# On the density and lattice parameter a of crystals of space group P-6m2 that contain selenium

The table below collects the density and lattice parameter a of 14 crystals of space group P-6m2 that contain selenium, all of them calculated with rev-vdW-DF2 in VASP 6.6.1.

| crystal | density (g/cm³) | a (Å) |
|---|---|---|
| ZnSnSe2 | 4.6 | 4.003 |
| GaInSe2 | 5.2 | 3.916 |
| ZrTeSe | 6.0 | 3.781 |
| ZrTaTe2Se2 | 7.4 | 3.593 |
| Zr2SeS3 | 4.3 | 3.588 |
| ZrVSe4 | 5.6 | 3.519 |
| NbSe2 | 6.4 | 3.453 |
| NbRuSe4 | 6.8 | 3.443 |
| WMoTe2Se2 | 8.4 | 3.418 |
| NbReSe4 | 7.8 | 3.414 |
| TaW3Te2Se6 | 9.2 | 3.398 |
| ReWSe4 | 9.3 | 3.309 |
| Re2SeS3 | 8.4 | 3.170 |
| WSeO | 9.8 | 3.031 |

Comparing the density with the lattice parameter a, one finds that a higher density goes with a smaller lattice parameter a in most of the table. Compare GaInSe2 and Zr2SeS3. Although the density of GaInSe2 is higher (5.2 g/cm³ against 4.3 g/cm³), its lattice parameter a (3.916 Å) is larger than the 3.588 Å of Zr2SeS3. Among these crystals the density is highest for WSeO, at 9.8 g/cm³, and lowest for Zr2SeS3, at 4.3 g/cm³. A calculation of this kind cannot decide whether a crystal can be made, and some of the crystals here exist only on paper.